Longitudinal speed of sound, maximum zone-centre phonon frequency without LO shift and Young's modulus for crystals of space group Cm

This page gathers longitudinal speed of sound, maximum zone-centre phonon frequency without LO shift and Young's modulus for 7 crystals of space group Cm. None of these numbers are measured. They come from PET-OMAD-S calculations run in UPET 0.3.1.

| crystal | longitudinal speed of sound (km/s) | max. phonon at Γ, no LO shift (cm⁻¹) | Young's modulus (GPa) |
|---|---|---|---|
| TaNbCN | 6.682 | 596.94 | 415.6 |
| LuScIn2N4 | 6.293 | 557.08 | 283.6 |
| YScIn4N6 | 5.517 | 569.80 | 109.8 |
| SiGe3Sn2 | 4.264 | 408.33 | 73.3 |
| AlIn2SbAs2 | 4.076 | 332.82 | 64.8 |
| Bi3SbTe3Se3 | 2.671 | 166.87 | 43.5 |
| Na2HgSnSe3S | 2.729 | 306.65 | 22.1 |

If you compare pairs of crystals, the one with the higher longitudinal speed of sound mostly also has the higher maximum zone-centre phonon frequency without LO shift. Not every pair follows this. For LuScIn2N4 the longitudinal speed of sound is 6.293 km/s and the maximum zone-centre phonon frequency without LO shift is 557.08 cm⁻¹. For YScIn4N6 they are 5.517 km/s and 569.80 cm⁻¹. So the higher longitudinal speed of sound here comes with the lower maximum zone-centre phonon frequency without LO shift. The mean longitudinal speed of sound is 6.164 km/s for the 3 crystals that contain nitrogen and 3.435 km/s for all others. The longitudinal speed of sound ranges from 2.671 km/s for Bi3SbTe3Se3 up to 6.682 km/s for TaNbCN.